A table of elastic constant C12, Poisson's ratio and basal-plane lattice thermal conductivity at 300 K for crystals of space group P3m1

The table below lists the elastic constant C12, Poisson's ratio and basal-plane lattice thermal conductivity at 300 K of 16 crystals of space group P3m1, and every value in it was calculated with PET-MAD-S 1.6 in UPET.

| crystal | C12 (GPa) | Poisson's ratio | basal-plane lattice thermal conductivity at 300 K (W/(m K)) |
|---|---|---|---|
| SiC | 102 | 0.18 | 435 |
| Si11Sn | 51 | 0.25 | 66 |
| GaIn5P6 | 50 | 0.29 | 41 |
| GaAlAs2 | 45 | 0.25 | 36 |
| ZnBeS2 | 57 | 0.27 | 32 |
| Al2InAsP2 | 45 | 0.28 | 30 |
| Al3Ga3Sb5As | 36 | 0.26 | 29 |
| AlIn5As2P4 | 41 | 0.29 | 16 |
| ScAlP2 | 52 | 0.39 | 15 |
| In6SbAs3P2 | 41 | 0.30 | 13 |
| In3SbAsP | 37 | 0.30 | 13 |
| GaIn2SbAs2 | 34 | 0.29 | 11 |
| GaInSbAs | 37 | 0.27 | 10 |
| GaIn5Sb6 | 32 | 0.29 | 10 |
| Zn4Te2SeS | 39 | 0.29 | 10 |
| ScAlAs2 | 45 | 0.41 | 7 |

There is a clear trend between the basal-plane lattice thermal conductivity at 300 K and the elastic constant C12. On the whole, the crystals with a higher basal-plane lattice thermal conductivity at 300 K also show a higher elastic constant C12. Not every pair follows the trend, however. Al3Ga3Sb5As has a higher basal-plane lattice thermal conductivity at 300 K than ScAlAs2, with 29 W/(m K) compared with 7 W/(m K), but its elastic constant C12 of 36 GPa is lower than the 45 GPa of ScAlAs2. Of all the crystals listed, SiC has the highest basal-plane lattice thermal conductivity at 300 K (435 W/(m K)) and ScAlAs2 the lowest (7 W/(m K)).